For 13 crystals that contain tungsten, the minimum direct gaps were calculated with LDA (VWN) using FLEUR. The results are given in the table below. These calculations were performed on structures previously relaxed with rev-vdW-DF2. The mean atomic mass column was determined from the composition alone and did not depend on the calculations. Calculations of this kind do not show whether all of these crystals can be made, and some of them exist only on paper.

```json
[
  {"crystal": "WTe2 (P6_3/mmc)", "minimum direct gap (eV)": 0.98, "mean atomic mass (u)": 146},
  {"crystal": "W3MoTe8 (P-6m2)", "minimum direct gap (eV)": 0.89, "mean atomic mass (u)": 139},
  {"crystal": "WMoTe4 (Pmma)", "minimum direct gap (eV)": 0.80, "mean atomic mass (u)": 132},
  {"crystal": "WMo3Te6Se2 (P3m1)", "minimum direct gap (eV)": 0.31, "mean atomic mass (u)": 116},
  {"crystal": "WMoTe2Se2 (P3m1)", "minimum direct gap (eV)": 1.12, "mean atomic mass (u)": 115},
  {"crystal": "WSe2 (P6_3/mmc)", "minimum direct gap (eV)": 1.51, "mean atomic mass (u)": 114},
  {"crystal": "W2Se3S (P3m1)", "minimum direct gap (eV)": 1.25, "mean atomic mass (u)": 106},
  {"crystal": "W3MoSe6S2 (P3m1)", "minimum direct gap (eV)": 0.63, "mean atomic mass (u)": 99},
  {"crystal": "WMoSe3S (P3m1)", "minimum direct gap (eV)": 0.98, "mean atomic mass (u)": 91},
  {"crystal": "W2SeS3 (Pm)", "minimum direct gap (eV)": 1.51, "mean atomic mass (u)": 90},
  {"crystal": "WS2 (R3m)", "minimum direct gap (eV)": 1.86, "mean atomic mass (u)": 83},
  {"crystal": "WS2 (P6_3/mmc)", "minimum direct gap (eV)": 1.78, "mean atomic mass (u)": 83},
  {"crystal": "WO2 (P6_3/mmc)", "minimum direct gap (eV)": 1.48, "mean atomic mass (u)": 72}
]
```

When the crystals were compared pairwise, the one with the higher mean atomic mass usually had the smaller minimum direct gap. The trend was broken by WTe2 and W3MoSe6S2: although the mean atomic mass was higher for WTe2 (146 u) than for W3MoSe6S2 (99 u), the minimum direct gap of WTe2 was larger, at 0.98 eV against 0.63 eV.

A further exception was found for WSe2 and WMoSe3S. Although the mean atomic mass of WSe2 was higher (114 u vs. 91 u), its minimum direct gap of 1.51 eV was larger than the 0.98 eV of WMoSe3S. The series WO2 1.48 eV, WS2 (P6_3/mmc) 1.78 eV, WSe2 1.51 eV, WTe2 0.98 eV differed only in one element, taken from successive rows of the same group, yet the minimum direct gap varied non-monotonically. A mean minimum direct gap of 0.79 eV was found for the 6 crystals that contain molybdenum, against 1.48 eV for the others. The minimum direct gap ranged from 0.31 eV for WMo3Te6Se2 to 1.86 eV for WS2 (R3m).